The table lists the minimum direct gap, electron affinity and ionisation energy of 10 films that contain magnesium, calculated with HSEsol in VASP. The calculations start from structures previously relaxed with PBE.

| crystal | crystal structure | film | minimum direct gap (eV) | electron affinity (eV) | ionisation energy (eV) |
|---|---|---|---|---|---|
| MgTe(10-10) | NiAs type | 11.0 Å | 2.30 | 4.13 | 6.2 |
| MgCdSe2(11-20) | P3m1 | 8.6 Å | 2.90 | 3.85 | 6.8 |
| MgZnO2(11-20) | R3m | 9.8 Å | 3.49 | 3.41 | 6.8 |
| MgCdSn2O6(0001) | – | 10 Å, Cd at the surface | 3.56 | 3.33 | 6.9 |
| MgAlGaO4(11-20) | R3m | 6.3 Å | 4.05 | 3.32 | 7.4 |
| Mg4Te3Se(010) | Cm | 11.3 Å | 3.19 | 3.27 | 6.5 |
| Mg2SeS(11-20) | P3m1 | 10.3 Å | 3.82 | 3.12 | 6.9 |
| MgZnSeS(11-20) | P3m1 | 6.1 Å | 3.62 | 3.11 | 6.7 |
| Na4MgTe2Cl2(100) | I4/mmm | 11.8 Å | 2.60 | 2.71 | 4.8 |
| MgO(110) | rock salt | 9.0 Å | 3.44 | 2.40 | 5.8 |

Of the crystals in the table, MgAlGaO4(11-20) has the largest minimum direct gap (4.05 eV) and MgTe(10-10) the smallest minimum direct gap (2.30 eV). The ionisation energy mostly increases together with the minimum direct gap. MgO(110) departs from this trend. Its minimum direct gap is larger than that of MgCdSe2(11-20) (3.44 eV against 2.90 eV), yet its ionisation energy is lower (5.8 eV against 6.8 eV). The 3 crystals that contain tellurium have a mean minimum direct gap of 2.70 eV, compared with 3.55 eV for the others.